Computed minimum direct gap, density and mean nearest-neighbour distance for crystals that contain oxygen

The 18 crystals that contain oxygen in the table below were treated with HISS in the unnamed code, and their calculated minimum direct gap, density and mean nearest-neighbour distance are listed.

```
crystal     structure  minimum direct gap (eV)  density (g/cm³)  mean nearest-neighbour distance (Å)
MgSiO3           Cmcm                      8.6              4.2                                1.831
Li3AlGa2O6      P-31m                      8.1              4.6                                1.985
LaGaO3           R-3c                      6.9              7.4                                2.054
ScNbO4           P2/c                      6.1              4.9                                1.930
Ba2GeO4        I4/mmm                      5.7              6.7                                2.134
LiLaO2       P6_3/mmc                      5.4              4.2                                1.938
Nb2O5            C2/m                      5.3              4.6                                1.838
LaAgO2       P6_3/mmc                      4.7              6.0                                2.137
BaSr3O4         Pm-3m                      4.6              5.3                                2.624
LaCuO2       P6_3/mmc                      4.5              5.4                                1.963
BaO          P6_3/mmc                      4.1              5.2                                2.609
AlGa2Cu3O6       C2/m                      3.8              6.0                                1.875
BiO2             C2/c                      3.3              9.5                                2.072
LiNbO2       P6_3/mmc                      2.7              5.8                                2.110
Bi2SeO2        I4/mmm                      2.6              9.7                                2.490
AlGa2Au3O6       C2/m                      2.5             10.2                                1.971
CdO          wurtzite                      1.9              6.7                                2.179
Lu2TaN3O         Immm                      1.8             10.7                                2.030
```

In general, the minimum direct gap tends to be smaller where the density is higher. LaGaO3 and BaO depart from this pattern: with 7.4 g/cm³ against 5.2 g/cm³, LaGaO3 has the higher density, yet its minimum direct gap of 6.9 eV is larger than the 4.1 eV found for BaO. Of the crystals considered, MgSiO3 has the largest minimum direct gap, at 8.6 eV, whereas Lu2TaN3O, at 1.8 eV, has the smallest.